### Table of band gap, ionisation energy and electron affinity for films that contain nitrogen

This entry collects band gap, ionisation energy and electron affinity for 6 films that contain nitrogen. None of the values is measured: I calculated all of them in GPAW with PBEsol+D3(BJ). The structures used here had been relaxed beforehand with r2SCAN, not with the method of the calculations themselves.

| crystal | crystal structure | film | band gap (eV) | ionisation energy (eV) | electron affinity (eV) |
|---|---|---|---|---|---|
| AlN(10-10) | P6_3/mmc | 8.6 Å | 1.926 | 4.82 | 2.90 |
| AlBN2(11-20) | P3m1 | 4.3 Å | 1.916 | 5.01 | 3.09 |
| NaNO2(010) | Imm2 | 13.5 Å | 1.881 | 6.25 | 4.37 |
| AlGaInN3(100) | P2_1 | 9.8 Å | 1.339 | 5.44 | 4.10 |
| Ga2AsN(100) | Pmn2_1 | 5.4 Å | 0.950 | 5.24 | 4.29 |
| Ge2SnN4(010) | P2_1/m | 8.0 Å | 0.252 | 5.79 | 5.54 |

On the whole, the electron affinity is larger where the ionisation energy is higher. NaNO2(010) has a higher ionisation energy than Ge2SnN4(010) (6.25 eV against 5.79 eV), yet its electron affinity is smaller: 4.37 eV against 5.54 eV. I find the highest ionisation energy for NaNO2(010) and the lowest for AlN(10-10), at 6.25 eV and 4.82 eV respectively.